### Exercise: comparing minimum direct gap, effective hole mass and effective electron mass across crystals that contain phosphorus

For this exercise, 9 crystals that contain phosphorus were calculated with rSCAN in GPAW 26.7.0, and the table gives their minimum direct gap, effective hole mass and effective electron mass. The crystal structures used here had been relaxed beforehand with r2SCAN. Keep in mind that the mean atomic mass needs no calculation of this kind, since the formula alone fixes it.

```
crystal            minimum direct gap (eV)  hole mass (mₑ)  mean atomic mass (u)  electron mass (mₑ)
AlB2PN2 (I-4m2)                        1.6            0.39                 17.93                0.36
BeAl2P2S (P-6m2)                       1.3            0.42                 26.16                0.36
Sc2BeP2S (P-6m2)                       1.5            0.43                 32.16                0.65
Al2BAsP2 (I-4m2)                       1.1            0.30                 33.61                0.34
Al2Ga6AsP7 (P3m1)                      1.7            0.35                 47.75                0.30
BeIn2P2S (P-6m2)                       0.8            0.37                 55.44                0.38
AlGa2In3P6 (Pm)                        1.6            0.25                 58.06                0.13
Lu2BeP2S (P-6m2)                       1.7            0.43                 75.49                0.57
In5As3P2 (Imm2)                        0.3            0.07                 86.08                0.03
```

As a rule, the effective electron mass and the effective hole mass rise together here, although the rule need not hold for every pair. A case that runs against it is BeIn2P2S, whose effective electron mass of 0.38 mₑ exceeds the 0.36 mₑ of BeAl2P2S, while its effective hole mass of 0.37 mₑ is smaller than the value for BeAl2P2S, 0.42 mₑ. If we separate the 3 crystals that contain indium from the rest, the mean effective hole mass is 0.23 mₑ for the first group and 0.39 mₑ for the second.

Whether all of these crystals can be made is not something such calculations reveal. Some have only been studied on paper.